Calculations with optB86b-vdW in VASP gave the lattice parameter a, density and maximum zone-centre phonon frequency without LO shift of the 6 crystals of space group P4/mmm shown below. The mean atomic mass follows directly from each formula and is not a calculated quantity.

```
crystal      a (Å)  density (g/cm³)  max. phonon at Γ, no LO shift (cm⁻¹)  mean atomic mass (u)
NiAu2Sn      4.014            14.07                                   155                 142.8
NiPt2Sn      3.951            15.40                                   194                 141.9
CdSn3Pb2Te6  4.508             7.08                                   126                 137.4
TaNbC2       3.168            11.00                                   604                  74.5
Co2NiSn      3.687             9.68                                   265                  73.8
YScN2        3.331             5.16                                   526                  40.5
```

The ranking by lattice parameter a is the exact inverse of the ranking by maximum zone-centre phonon frequency without LO shift, for every crystal in the table. No crystal in the table exceeds the maximum zone-centre phonon frequency without LO shift of TaNbC2, which is 604 cm⁻¹. None falls below that of CdSn3Pb2Te6, which is 126 cm⁻¹.